Calculated values of density and formation energy follow for 12 crystals of space group Immm. Method: PBE. Program: VASP 6.6.1. Mean atomic mass is not a calculated result. It follows from the formula.

| crystal | mean atomic mass (u) | density (g/cm³) | formation energy (eV/atom) |
|---|---|---|---|
| TiBe3 | 18.7 | 2.9 | 0.157 |
| ScTiB4 | 22.7 | 4.1 | −0.930 |
| Ti3CN2 | 30.6 | 5.2 | −1.487 |
| Al2InN3 | 35.1 | 5.8 | −0.540 |
| ZrTi2C3 | 37.2 | 5.5 | −0.835 |
| GeSn3O8 | 46.4 | 6.5 | −1.605 |
| Zr3HfO8 | 48.3 | 6.2 | −3.447 |
| CoPd2Si6 | 48.9 | 5.4 | −0.301 |
| Al2In | 56.3 | 4.6 | 0.155 |
| Ta4Al8CuPt3 | 99.3 | 10.4 | −0.224 |
| HgPb2S3 | 118.5 | 7.8 | −0.328 |
| SnPb2TeSe2 | 136.4 | 7.3 | −0.467 |

The mean atomic mass and the formation energy appear unrelated across this table. TiBe3 has the highest formation energy in the table, at 0.157 eV/atom, and Zr3HfO8 the lowest, at −3.447 eV/atom. The mean atomic mass hardly differs between Zr3HfO8 and CoPd2Si6, 48.3 u and 48.9 u. Their formation energy does: −3.447 eV/atom and −0.301 eV/atom.